Crystals of four elements: calculated Debye temperature and minimum optical phonon frequency

For 13 crystals of four elements, the Debye temperature and minimum optical phonon frequency were calculated with tblite at the GFN1-xTB level. The results are given in the table.

| crystal | structure | elastic Debye temperature (K) | min. optical phonon at Γ (cm⁻¹) |
|---|---|---|---|
| Al3BAs2P2 | Pm | 415.8 | 45 |
| AlB3P2N2 | Cm | 853.2 | 193 |
| Al5GaAs2P4 | Cm | 403.6 | 59 |
| Ga3InSbN3 | Pmm2 | 326.4 | 47 |
| Al3Ga4As6P | I-4m2 | 309.7 | 41 |
| CuAgHgI4 | P222 | 122.9 | 43 |
| Al3Ga2As4P | Imm2 | 322.9 | 52 |
| B4SbAsP2 | Pmm2 | 687.0 | 115 |
| Ga5SbAs3P | R3m | 263.6 | 26 |
| Al5GaAs3P3 | P3m1 | 374.7 | 39 |
| GaIn4AsP4 | R3m | 257.0 | 25 |
| Al3In2AsP4 | R3m | 317.5 | 27 |
| AlGa5As5N | Pm | 295.2 | 42 |

- Among the crystals listed, the minimum optical phonon frequency is highest for AlB3P2N2, at 193 cm⁻¹, and lowest for GaIn4AsP4, at 25 cm⁻¹.
- A tendency is observed for the minimum optical phonon frequency to be higher where the Debye temperature is higher.
- Al3In2AsP4 goes against this: its Debye temperature is higher than that of CuAgHgI4 (317.5 K against 122.9 K), yet its minimum optical phonon frequency is lower (27 cm⁻¹ against 43 cm⁻¹).
- For the 3 entries that contain boron, the minimum optical phonon frequency averages 118 cm⁻¹. The remaining entries average 40 cm⁻¹.